Here we have 6 point defects in crystals that contain lead. Their distance to the site's neighbours and change in volume per atom were computed with SevenNet-0, using SevenNet 0.13.0.

| crystal | crystal structure | defect | mean distance to neighbours (Å) | change in volume (%) |
|---|---|---|---|---|
| PbClF | P6_3/mmc | 25% O | 2.416 | 0.86 |
| PbO2 | P4_2/mnm | Br-doped, cell of 24 atoms | 2.716 | 6.27 |
| GePb | zinc blende | As-doped, cell of 32 atoms | 2.812 | 0.48 |
| SiPbO3 | cubic perovskite | F-doped, cell of 40 atoms | 2.141 | 1.56 |
| PbS | rock salt | As-doped, cell of 32 atoms | 3.002 | 0.26 |
| Zr5Pb3 | P6_3/mcm | 10% Hf | 3.025 | −0.42 |

For most of these crystals, a larger change in volume per atom goes along with a smaller distance to the site's neighbours. The tendency does not hold for Br-doped PbO2 and PbClF with 25% O. The change in volume per atom is 6.27 % for Br-doped PbO2 and 0.86 % for PbClF with 25% O, while the distance to the site's neighbours is 2.716 Å and 2.416 Å respectively, so the distance to the site's neighbours of Br-doped PbO2 is larger.